Here you find calculated densities of states near the Fermi level for 13 crystals of space group P6_3/mmc. The method is PBE, and the program is Quantum ESPRESSO. The column with mean atomic mass is not a result of the calculations. It follows directly from the formula.

| crystal | DOS within 0.2 eV of the Fermi level (states/eV per atom) | mean atomic mass (u) |
|---|---|---|
| HfC | 0.08 | 95.3 |
| AlPbO2 | 0.26 | 66.5 |
| BaZrTe3 | 0.39 | 122.3 |
| Zr2SnC | 0.40 | 78.3 |
| ScCrC2 | 0.46 | 30.2 |
| TiAs | 0.47 | 61.4 |
| NiHI | 0.47 | 62.2 |
| InNiCu | 0.48 | 79.0 |
| ScAu3 | 0.52 | 159.0 |
| Co3W | 0.66 | 90.2 |
| BaVS3 | 0.67 | 56.9 |
| Ta2Ga | 0.71 | 143.9 |
| Sc3Cd | 1.50 | 61.8 |

- In this table, density of states near the Fermi level and mean atomic mass show no clear relation.
- HfC has the lowest density of states near the Fermi level of all entries. Sc3Cd has the highest density of states near the Fermi level.
- 3 crystals in the table contain scandium. Their mean density of states near the Fermi level is 0.83 states/eV per atom. For the others, the mean is 0.46 states/eV per atom.